We calculated the density and volume per atom of 11 crystals that contain cadmium with PBEsol. The calculations used VASP 6.6.1. The table gives the results.

```
crystal          structure  density (g/cm³)  volume per atom (Å³)
CdSnBi2              I-42d            7.188                 37.49
ZnCdHg2Te4           I-42m            6.912                 32.72
CdHg3Te3S              R3m            7.308                 32.07
Cd3HgPb2Te4Se2          Cm            7.002                 32.03
MgCdSn2As4             I-4            5.035                 27.78
ZnAlCdAgS4             I-4            4.307                 21.25
Mg3Cd5                P3m1            6.260                 21.06
Cd3Pd           Cu3Au type           10.158                 18.13
Cd5SnO6               P31m            6.520                 16.48
CdCu2             I4_1/amd            9.361                 14.16
CdSiO3                  Cm            5.673                 11.04
```

The volume per atom is largest for CdSnBi2, at 37.49 Å³, and smallest for CdSiO3, at 11.04 Å³. Here, knowing the volume per atom says little about the density.

The density follows from two quantities: the mean atomic mass and the volume per atom. Their ratio, in u per Å³, times 1.6605 gives the density in g/cm³. For the 3 crystals that contain tellurium, the volume per atom averages 32.27 Å³. The remaining crystals average 20.92 Å³.